## Computed band gap, elastic constant C44 and Debye temperature of selected crystals that contain zinc

The 6 crystals that contain zinc in the following table were each treated with PBEsol in VASP, and the table shows the calculated band gap, elastic constant C44 and Debye temperature.

| crystal | structure | band gap (eV) | C44 (GPa) | elastic Debye temperature (K) |
|---|---|---|---|---|
| ZnPt3 | Cu3Au type | 0.00 | 112.3 | 289.4 |
| ScZn2 | I4/mmm | 0.00 | 72.9 | 366.5 |
| MnZn2Au | P4/mmm | 0.00 | 65.0 | 271.7 |
| ZnCd3Se4 | P-43m | 0.62 | 25.6 | 201.5 |
| Zn2CdSe3 | P3m1 | 0.72 | 19.4 | 233.9 |
| MgZnCd2Se4 | R3m | 0.89 | 14.5 | 209.1 |

If the crystals are compared in pairs, the one with the larger band gap usually has the lower elastic constant C44. The 3 crystals that contain selenium have a mean band gap of 0.74 eV, compared with 0.00 eV for the others. Bear in mind that PBEsol tends to give band gaps below the measured values.